### Results for sheets that contain tin: work function and mean nearest-neighbour distance

This table records the work function and mean nearest-neighbour distance obtained for 18 sheets that contain tin. All values were calculated with PBE in VASP.

```
crystal        work function (eV)  mean nearest-neighbour distance (Å)
ZrSnBi2Br2                    4.3                                2.921
GeSnTe4                       5.1                                2.878
Sn4Te4Se3S                    5.2                                2.795
MoSnTe4                       4.8                                2.790
GeSnTe2Se2                    5.2                                2.727
Ta2NbSnTe4Se4                 4.8                                2.702
ZrHf2SnSe8                    5.8                                2.697
ZrTaSnSe5S                    5.3                                2.621
ZrTaSnSe4S2                   5.4                                2.583
SiSnSe4                       5.6                                2.546
ZrTaSnSe2S4                   5.5                                2.544
ZrTaSnS6                      5.6                                2.513
NbSnS4                        5.7                                2.505
WSn2S6                        6.1                                2.501
MoSnSe2S2                     5.8                                2.500
ReSnSe2S2                     5.3                                2.479
Nb2PtSnS8                     5.5                                2.465
WSnS4                         5.9                                2.454
```

The calculated work function was largest for WSn2S6 (6.1 eV) and smallest for ZrSnBi2Br2 (4.3 eV). Mean nearest-neighbour distance and work function tended to move in opposite directions: where the mean nearest-neighbour distance was larger, the work function was mostly smaller. One exception was ZrHf2SnSe8: its mean nearest-neighbour distance was larger than that of ReSnSe2S2 (2.697 Å against 2.479 Å), yet its work function was larger (5.8 eV against 5.3 eV). Of the entries, 5 contain tellurium. Their mean work function was 5.0 eV, compared with 5.5 eV for the others.